**Crystals of space group R-3m that contain silver: basal-plane product of resistivity and mean free path and lattice parameter a**

The basal-plane product of resistivity and mean free path and lattice parameter a of 6 crystals of space group R-3m that contain silver were calculated with PBEsol. The program was Quantum ESPRESSO 7.5. The results are in the table.

```
crystal  basal-plane product of resistivity and mean free path (×10⁻¹⁶ Ω m²)   a (Å)
MgAg                                                                    9.15  3.0227
GaAg                                                                    6.37  2.9408
AlAg                                                                    7.43  2.9200
Ag                                                                      8.27  2.8522
AgRu                                                                    4.97  2.7103
CoAg                                                                    6.23  2.6689
```

Of all the crystals, MgAg has the largest basal-plane product of resistivity and mean free path. It is 9.15 ×10⁻¹⁶ Ω m². At the other end stands AgRu, with 4.97 ×10⁻¹⁶ Ω m². There is a trend. A larger lattice parameter a tends to go with a larger basal-plane product of resistivity and mean free path. The trend has exceptions. One is GaAg. Its lattice parameter a is 2.9408 Å, above the 2.8522 Å of Ag. But its basal-plane product of resistivity and mean free path, 6.37 ×10⁻¹⁶ Ω m², is smaller than the 8.27 ×10⁻¹⁶ Ω m² of Ag.